Computed longitudinal speed of sound and mean nearest-neighbour distance of selected crystals that contain niobium

The following longitudinal speed of sound and mean nearest-neighbour distance of 8 crystals that contain niobium come from calculations I ran in GPAW 26.7.0 with r2SCAN.

```
crystal,structure,longitudinal speed of sound (km/s),mean nearest-neighbour distance (Å)
TaNb,CsCl type,4.5,2.8634
NbFeP,half-Heusler,7.3,2.3972
NbC,rock salt,8.7,2.2386
TaNbSi2,P4/mmm,5.7,2.5676
NbZn3,Cu3Au type,5.5,2.7600
Nb3Ag,Fm-3m,4.9,2.8515
NbAs,I4_1md,6.1,2.6235
NbRu,P4/mmm,5.7,2.7460
```

The longitudinal speed of sound is highest for NbC and lowest for TaNb. Crystals with a larger mean nearest-neighbour distance mostly have a lower longitudinal speed of sound. NbAs goes against this. Its mean nearest-neighbour distance is larger than that of TaNbSi2 (2.6235 Å against 2.5676 Å), yet its longitudinal speed of sound is higher (6.1 km/s against 5.7 km/s).